**Computed values of density and volume per atom for crystals that contain zinc**

The following table holds calculated density and volume per atom for 10 crystals that contain zinc. The calculations used PET-OMAD-S and were run in UPET 0.3.1. Unlike the other columns, the mean atomic mass is taken from the formula, not from the calculations.

| crystal | density (g/cm³) | mean atomic mass (u) | volume per atom (Å³) |
|---|---|---|---|
| ZnCuAgSnTe4 (I-4) | 6.054 | 108.2 | 29.69 |
| ZnCd2Te2S (Imm2) | 5.571 | 96.2 | 28.69 |
| Mg3ZnSe3S (Cm) | 3.483 | 50.9 | 24.27 |
| Zn2SeS (Pmn2_1) | 4.839 | 60.4 | 20.74 |
| ZnCdC4S4N4 (I-4) | 2.393 | 29.3 | 20.32 |
| ZnSe2 (Pa-3) | 6.108 | 74.4 | 20.24 |
| ZnAl4Cu (I422) | 4.306 | 39.5 | 15.22 |
| Zn2CdO3 (Imm2) | 6.167 | 48.5 | 13.07 |
| MgZn3O4 (Amm2) | 4.777 | 35.6 | 12.36 |
| MgZnF4 (I4_1md) | 4.052 | 27.6 | 11.32 |

A higher mean atomic mass is, for the most part, accompanied by a larger volume per atom. The tendency does not hold for Zn2CdO3 and ZnCdC4S4N4. Although Zn2CdO3 has a higher mean atomic mass (48.5 u, compared with 29.3 u), its volume per atom is smaller: 13.07 Å³ against 20.32 Å³.

The volume per atom ranges from 11.32 Å³ for MgZnF4 to 29.69 Å³ for ZnCuAgSnTe4. The mean volume per atom is 23.50 Å³ for the 4 crystals that contain sulfur and 16.98 Å³ for the others. Some of these crystals exist only on paper, and calculations of this kind do not reveal which of them can be made.